### Table of band gap, electron affinity and ionisation energy for films with (10-10) faces

For 8 films with (10-10) faces, band gap, electron affinity and ionisation energy were calculated with PBE0@PBE using GPAW and are tabulated below. Before these calculations, each structure was relaxed with r2SCAN.

\begin{tabular}{lrrrrr}
\hline
crystal & crystal structure & film & band gap (eV) & electron affinity (eV) & ionisation energy (eV) \\
\hline
CsCaBr3(10-10) & P6\_3/mmc & 13.4 Å & 6.577 & 0.8 & 7.339 \\
CsCdBr3(10-10) & P6\_3/mmc & 19.8 Å & 4.879 & 2.1 & 6.965 \\
Mg4PBr5(10-10) & P-62m & 13.6 Å & 3.927 & 2.7 & 6.595 \\
Mg3Zn2CdTe6(10-10) & P31m & 20.1 Å & 3.150 & 3.2 & 6.338 \\
CdTe(10-10) & wurtzite & 15.9 Å & 2.464 & 3.6 & 6.093 \\
SiC(10-10) & P6\_3mc & 8.0 Å, H-capped & 4.434 & 1.6 & 5.988 \\
AlN(10-10) & P6\_3/mmc & 17.2 Å & 3.742 & 2.0 & 5.743 \\
ZrSiC2(10-10) & P6\_3mc & 14.2 Å & 1.337 & 2.5 & 3.845 \\
\hline
\end{tabular}

Of all entries, CsCaBr3(10-10) has the highest ionisation energy and ZrSiC2(10-10) the lowest ionisation energy, at 7.339 eV and 3.845 eV. In most cases a crystal with a higher ionisation energy also has a larger band gap. Mg3Zn2CdTe6(10-10) is an exception: its ionisation energy is higher than that of SiC(10-10) (6.338 eV against 5.988 eV), yet its band gap is smaller (3.150 eV against 4.434 eV).